Calculated density, Fermi velocity, mean nearest-neighbour distance and formation energy for crystals that contain aluminium

Listed are 10 crystals that contain aluminium with their density, Fermi velocity, mean nearest-neighbour distance and formation energy, as calculated with LDA in SIESTA 5.4.2.

| crystal | structure | density (g/cm³) | mean Fermi velocity (×10⁵ m/s) | mean nearest-neighbour distance (Å) | formation energy (eV/atom) |
|---|---|---|---|---|---|
| TiAl2 | fluorite | 2.943 | 4.34 | 2.65 | 0.2720 |
| Al2SbP | P-6m2 | 3.551 | 5.74 | 2.46 | 0.3145 |
| ScAlAs2 | P4/mmm | 4.858 | 6.04 | 2.64 | -0.8129 |
| AlAgGe | half-Heusler | 6.135 | 8.48 | 2.63 | 0.1250 |
| Al2CoAg | P4/mmm | 6.935 | 4.24 | 2.52 | -0.3956 |
| Al2CoRu | Heusler | 7.399 | 4.27 | 2.50 | -0.6876 |
| TiAlAg2 | P4mm | 7.673 | 3.94 | 2.76 | -0.1830 |
| AlNiAg2 | F-43m | 8.846 | 8.72 | 2.64 | -0.0750 |
| TiAlPt2 | P4mm | 12.754 | 3.14 | 2.56 | -0.8510 |
| TaAlIr2 | P4/mmm | 17.354 | 7.27 | 2.62 | -0.8841 |

The highest formation energy is found for Al2SbP and the lowest formation energy for TaAlIr2, at 0.3145 eV/atom and -0.8841 eV/atom. Crystals with a higher formation energy mostly have a lower density. An exception: the formation energy of AlNiAg2 is higher than that of ScAlAs2 (-0.0750 eV/atom against -0.8129 eV/atom), whereas its density is higher (8.846 g/cm³ against 4.858 g/cm³).